### Table of density, volume per atom and formation energy for crystals that contain titanium

Listed below are 14 crystals that contain titanium with their density, volume per atom and formation energy, as obtained from PBE calculations in VASP. The mean atomic mass follows directly from the formula of each crystal and is not a result of the calculations.

\begin{tabular}{lrrrr}
\hline
crystal & density (g/cm³) & volume per atom (Å³) & mean atomic mass (u) & formation energy (eV/atom) \\
\hline
Zr2HfTiSi4O16 (C2) & 5.490 & 9.8 & 32 & -2.9853 \\
Hf2TiGeO8 (Pmmm) & 7.298 & 11.5 & 50 & -2.8878 \\
CaHfTiPbO6 (I-4) & 7.397 & 12.8 & 57 & -2.8358 \\
TiNbO4 (Pca2\_1) & 4.814 & 11.8 & 34 & -2.7965 \\
Ti2NbVO8 (Immm) & 4.661 & 10.9 & 31 & -2.7809 \\
Li2TiWO6 (Pmm2) & 4.697 & 12.1 & 34 & -2.3867 \\
TiMnCd2O6 (P4/mmm) & 6.261 & 11.2 & 42 & -1.6654 \\
Ti5SiN8 (F-43m) & 4.274 & 10.5 & 27 & -1.2636 \\
Ti3Co2NiSi2Ge (Pm) & 6.219 & 13.3 & 50 & -0.7336 \\
TiNi2PtSi4 (Pm) & 7.019 & 14.0 & 59 & -0.4273 \\
TiBi2S6 (Fdd2) & 3.434 & 35.4 & 73 & -0.3998 \\
Ti2GaCo3 (P6\_3/mmc) & 7.373 & 12.8 & 57 & -0.3889 \\
TiFeSb (half-Heusler) & 7.078 & 17.6 & 75 & -0.3711 \\
TiCo6Mo (P4/mmm) & 9.037 & 11.4 & 62 & -0.1636 \\
\hline
\end{tabular}

- Crystals with a higher mean atomic mass tend to have a larger volume per atom.
- The tendency does not hold in every case. Compare TiCo6Mo and Ti3Co2NiSi2Ge: the former has the higher mean atomic mass (62 u against 50 u), but its volume per atom is smaller (11.4 Å³ against 13.3 Å³).
- The volume per atom is largest for TiBi2S6 (35.4 Å³) and smallest for Zr2HfTiSi4O16 (9.8 Å³).